Calculations with PBEsol+D3(BJ) in VASP were carried out for 12 crystals that contain aluminium, and the resulting volume per atom and formation energy are tabulated below.

```
crystal                    volume per atom (Å³)  formation energy (eV/atom)
Al2In4Sb5P (P3m1)                        30.175                       0.002
Al2In2SbAs3 (Pm)                         26.174                      -0.160
Al2TeSe (R3m)                            26.127                      -0.379
AlGa2As3 (P6_3mc)                        22.130                      -0.292
Al4As3P (Amm2)                           21.709                      -0.394
AlCuSe2 (R3m)                            20.831                      -0.446
AlBP2 (P-4m2)                            15.348                      -0.220
MgAl2H8 (P-3m1)                          11.534                       0.007
GaAlN2 (Pmn2_1)                          10.726                      -1.135
LaAlO3 (cubic perovskite)                10.510                      -3.544
LaAl2SbO6 (P4/mmm)                       10.300                      -2.814
AlSbO3 (cubic perovskite)                10.072                      -2.084
```

Of the crystals listed, MgAl2H8 has the highest formation energy (0.007 eV/atom), while LaAlO3 has the lowest formation energy (-3.544 eV/atom). The volume per atom and the formation energy are seen to rise together in most cases, so that crystals with a larger volume per atom tend to show a higher formation energy. The trend does not hold for Al2TeSe and MgAl2H8: although Al2TeSe has the larger volume per atom of the two (26.127 Å³ against 11.534 Å³), its formation energy of -0.379 eV/atom is lower than the 0.007 eV/atom of MgAl2H8. Averaged over the 3 crystals that contain oxygen, the formation energy comes to -2.814 eV/atom, against -0.335 eV/atom for the crystals that do not.